### Computed ionisation energy and band gap across films that contain mercury

Here are 6 films that contain mercury with their ionisation energy and band gap. Every value was computed with PBE+D4, and the runs were done in CP2K. All calculations start from structures relaxed earlier with PBE.

| crystal | crystal structure | film | ionisation energy (eV) | band gap (eV) |
|---|---|---|---|---|
| ZnHgTeSe(11-20) | R3m | 6.6 Å | 5.18 | 1.16 |
| ZnHgO2(110) | Cmmm | 6.1 Å | 5.53 | 0.19 |
| HgCdSe2(11-20) | P3m1 | 4.4 Å | 5.68 | 1.90 |
| Hg2SeS(11-20) | P3m1 | 4.3 Å | 5.65 | 1.50 |
| ZnCdHg2S4(010) | Cm | 10.3 Å | 5.81 | 1.10 |
| MgHg2SeS2(11-20) | P3m1 | 6.4 Å | 5.79 | 1.32 |

ZnCdHg2S4(010) stands out with the highest ionisation energy in the table (5.81 eV), and ZnHgTeSe(11-20) has the lowest ionisation energy (5.18 eV). The ionisation energy does not follow the band gap in any obvious way here.